# Crystals that contain gold: maximum atomic spin moment and density

We report the maximum atomic spin moment and density of 7 crystals that contain gold, calculated at the PBE level with SIESTA 5.4.2. Unlike the other columns, the mean atomic mass comes from the formula alone.

```
crystal,structure,max. spin moment of an atom (μB),mean atomic mass (u),density (g/cm³)
FeAuIr6,P4/mmm,2.7,175.8,19.89
FeAu7,Im-3m,3.2,179.3,17.16
Au3Mo,Fm-3m,1.1,171.7,16.25
CoAu2Rh,C2/m,2.0,138.9,14.74
Fe2CoAu,Pmmm,2.8,91.9,11.32
InCoAu2Sn2,Immm,1.3,134.2,10.92
Fe4Co2AgAu,Pmmm,2.8,80.8,9.99
```

With 19.89 g/cm³, the density of FeAuIr6 is the highest in the set. At the other end, Fe4Co2AgAu has 9.99 g/cm³. Where the mean atomic mass is higher, the density is usually higher too. An exception is FeAu7, whose mean atomic mass of 179.3 u exceeds that of FeAuIr6 (175.8 u), yet whose density (17.16 g/cm³) is lower than that of FeAuIr6 (19.89 g/cm³). FeAu7 is less dense than FeAuIr6 despite its heavier atoms because each atom takes up more room, 17.36 Å³ against 14.67 Å³. Density is mean atomic mass divided by volume per atom, so the larger volume accounts for the difference. The 4 crystals that contain cobalt have a mean density of 11.74 g/cm³, the others 17.77 g/cm³.